### Properties of crystals of space group R-3m: densities of states near the Fermi level

Listed here are 14 crystals of space group R-3m with their densities of states near the Fermi level. The values were calculated with PBEsol, using SIESTA. The calculations start from structures relaxed beforehand with PBE. Unlike the other columns, the mean atomic mass comes from the formula rather than from the calculations.

| crystal | DOS within 0.2 eV of the Fermi level (states/eV per atom) | mean atomic mass (u) |
|---|---|---|
| Ti5CN4 | 0.390 | 30.74 |
| Zr5C2N3 | 0.255 | 52.22 |
| Zr5CN4 | 0.332 | 52.42 |
| Zr3N2 | 0.535 | 60.34 |
| ZrHfC2 | 0.150 | 73.43 |
| Ni4CuAgSn2 | 0.578 | 80.45 |
| Cu3Pd3Sn2 | 0.351 | 93.41 |
| ZrHf2N2 | 0.377 | 95.24 |
| Hf5CN4 | 0.303 | 96.05 |
| TiZn2AuPd4 | 0.604 | 100.16 |
| HfNbGe2 | 0.570 | 104.16 |
| LaYSb2 | 0.157 | 117.83 |
| InAgAuPd | 0.310 | 131.52 |
| Pt3Te4 | 0.337 | 156.52 |

At one end of the range stands TiZn2AuPd4, with a density of states near the Fermi level of 0.604 states/eV per atom. At the other stands ZrHfC2, with 0.150 states/eV per atom. No consistent connection between the mean atomic mass and the density of states near the Fermi level can be seen among these crystals. A mean density of states near the Fermi level of 0.286 states/eV per atom is found for the 5 crystals that contain carbon, and one of 0.424 states/eV per atom for the remainder.